# Computed density and lattice parameter a for a set of crystals of space group P3m1 that contain nitrogen

We start with 12 crystals of space group P3m1 that contain nitrogen. Their density and lattice parameter a were calculated with SevenNet-l3i5+D3(BJ) in SevenNet 0.13.0, and the table shows the results. The mean atomic mass in the table is not a calculated result. It follows directly from the chemical formula.

```json
[
  {"crystal": "GaIn3N4", "density (g/cm³)": 6.64, "mean atomic mass (u)": 58.8, "a (Å)": 3.4666},
  {"crystal": "Ga2InN3", "density (g/cm³)": 6.35, "mean atomic mass (u)": 49.4, "a (Å)": 3.3080},
  {"crystal": "AlIn3N4", "density (g/cm³)": 6.16, "mean atomic mass (u)": 53.4, "a (Å)": 3.4380},
  {"crystal": "ScIn3N4", "density (g/cm³)": 6.03, "mean atomic mass (u)": 55.7, "a (Å)": 3.5433},
  {"crystal": "AlGa2N3", "density (g/cm³)": 5.19, "mean atomic mass (u)": 34.7, "a (Å)": 3.1643},
  {"crystal": "GaAlN2", "density (g/cm³)": 4.73, "mean atomic mass (u)": 31.2, "a (Å)": 3.1492},
  {"crystal": "MgGeN2", "density (g/cm³)": 4.32, "mean atomic mass (u)": 31.2, "a (Å)": 3.2046},
  {"crystal": "YAlN2", "density (g/cm³)": 4.20, "mean atomic mass (u)": 36.0, "a (Å)": 3.4370},
  {"crystal": "GaAl3N4", "density (g/cm³)": 4.02, "mean atomic mass (u)": 25.8, "a (Å)": 3.1290},
  {"crystal": "ScAlN2", "density (g/cm³)": 3.38, "mean atomic mass (u)": 25.0, "a (Å)": 3.2952},
  {"crystal": "ScAl3N4", "density (g/cm³)": 3.32, "mean atomic mass (u)": 22.7, "a (Å)": 3.1964},
  {"crystal": "Al3P2N", "density (g/cm³)": 2.68, "mean atomic mass (u)": 26.2, "a (Å)": 3.5564}
]
```

- Of all the crystals in the table, GaIn3N4 has the highest density, at 6.64 g/cm³, and Al3P2N the lowest density, at 2.68 g/cm³.
- The density follows the mean atomic mass fairly well here. In most pairs of crystals, the one with the higher mean atomic mass also has the higher density.
- Not every pair follows this pattern. Compare ScIn3N4 and Ga2InN3: ScIn3N4 has the higher mean atomic mass, 55.7 u to 49.4 u, and still its density, 6.03 g/cm³, is lower than the 6.35 g/cm³ of Ga2InN3.
- At first sight it may seem odd that ScIn3N4 is less dense than Ga2InN3 even though its atoms are heavier. The explanation is that they take up more room, 15.34 Å³ per atom against 12.92 Å³, and density is the mean atomic mass divided by the volume per atom.
- Taking the mean density of the 4 crystals that contain indium gives 6.29 g/cm³, and the same mean for all the others gives 3.98 g/cm³.